For 12 crystals of four elements, the table gives the Poisson's ratio, elastic constant C12, Debye temperature and volume per atom calculated with PET-OMAD-S in UPET 0.3.1.

| crystal | structure | Poisson's ratio | C12 (GPa) | elastic Debye temperature (K) | volume per atom (Å³) |
|---|---|---|---|---|---|
| HfTiMoN3 | P3m1 | 0.364 | 186.4 | 428 | 10.2 |
| Zr2TaC2N | P3m1 | 0.243 | 131.8 | 582 | 11.8 |
| Nb3V3GaGe | R3 | 0.340 | 121.0 | 361 | 14.9 |
| TiTaSi2C4 | P3m1 | 0.317 | 111.9 | 544 | 11.9 |
| Ti5NbAl2C4 | P3m1 | 0.203 | 85.7 | 693 | 12.5 |
| Al2InSbN2 | I-4m2 | 0.366 | 81.4 | 317 | 16.9 |
| AlSnBrN2 | I-4m2 | 0.281 | 75.1 | 443 | 15.5 |
| AlBSbP | P3m1 | 0.264 | 58.3 | 426 | 19.2 |
| Cd4Hg2Se5S | P3m1 | 0.376 | 45.0 | 165 | 27.8 |
| Cd2SnPb2S5 | R3m | 0.321 | 43.1 | 229 | 22.8 |
| SrCuPdGe2 | I-4m2 | 0.303 | 32.1 | 283 | 18.7 |
| ZnAlGaSe4 | I-4 | 0.238 | 27.0 | 267 | 23.5 |

The table shows a tendency for a higher elastic constant C12 to go along with a smaller volume per atom. Cd4Hg2Se5S and SrCuPdGe2 go against this tendency. The elastic constant C12 of Cd4Hg2Se5S is higher (45.0 GPa against 32.1 GPa), but its volume per atom is larger (27.8 Å³ against 18.7 Å³).

Whether every crystal listed here can actually be made is not settled by these calculations. Some are known only on paper.